Results for crystals of three elements, formation energies

For 7 crystals of three elements, I calculated formation energies with r2SCAN+D3(BJ) in VASP, and the table collects them. The column for mean atomic mass doesn't depend on the calculations at all, only on the formula.

| crystal | structure | formation energy (eV/atom) | mean atomic mass (u) |
|---|---|---|---|
| Zn2PI | P3m1 | -0.4294 | 72.16 |
| In6Se5S | Cm | -0.6760 | 92.99 |
| Bi2Te2S | Cm | -0.2421 | 141.04 |
| ReWS4 | P2_1/m | -0.7059 | 83.05 |
| Ga2SeS | R3m | -0.7401 | 62.62 |
| Sb2Te2S | Cm | -0.1431 | 106.16 |
| BiSbTe3 | Cm | -0.1994 | 142.71 |

For Ga2SeS the formation energy is -0.7401 eV/atom, the lowest in the set, whereas Sb2Te2S reaches -0.1431 eV/atom, the highest. There is a tendency for formation energy and mean atomic mass to rise together: where the formation energy is higher, the mean atomic mass is usually higher too.

Zn2PI goes against this: its formation energy is higher than that of In6Se5S (-0.4294 eV/atom against -0.6760 eV/atom), yet its mean atomic mass is lower, 72.16 u against 92.99 u. If you take the 3 crystals that contain tellurium, their formation energy averages -0.1949 eV/atom, while the rest come to -0.6379 eV/atom.